# Computed shear modulus, minimum optical phonon frequency, Poisson's ratio and density for a set of crystals that contain sulfur

Calculated values of shear modulus, minimum optical phonon frequency, Poisson's ratio and density are given for 11 crystals that contain sulfur. All calculations were carried out in CP2K at the LDA level.

| crystal | shear modulus (GPa) | min. optical phonon at Γ (cm⁻¹) | Poisson's ratio | density (g/cm³) |
|---|---|---|---|---|
| Sn3Se2S (Immm) | 36 | -58.1 | 0.25 | 6.089 |
| GaCuS2 (P6_3/mmc) | 21 | 10.7 | 0.38 | 4.411 |
| Bi3SbS6 (R3m) | 30 | 23.9 | 0.24 | 6.513 |
| In2GeTe3S (R3m) | 22 | 34.5 | 0.28 | 6.454 |
| BiPTe2S (R3m) | 26 | 38.8 | 0.25 | 6.737 |
| GeBi2Te2S2 (R3m) | 29 | 39.4 | 0.24 | 7.173 |
| SiSnS4 (P-4m2) | 19 | 47.1 | 0.28 | 3.504 |
| InS (C2/m) | 21 | 53.0 | 0.28 | 5.506 |
| Al4TeSeS2 (Pm) | 13 | 55.0 | 0.33 | 3.145 |
| LaYS3 (P3m1) | 20 | 87.3 | 0.37 | 4.575 |
| MnCoS (half-Heusler) | 21 | 228.6 | 0.44 | 6.533 |

In general, the density is higher where the shear modulus is higher. Compare Sn3Se2S and BiPTe2S: the shear modulus is higher for Sn3Se2S (36 GPa against 26 GPa), whereas the density of Sn3Se2S is lower (6.089 g/cm³ against 6.737 g/cm³). This does not follow the tendency. A mean shear modulus of 28 GPa is obtained for the 3 crystals that contain bismuth, compared with 22 GPa for the others. The phonon frequencies are tabulated with imaginary values given as negative numbers. Any negative value therefore means that the structure is not stable in this form.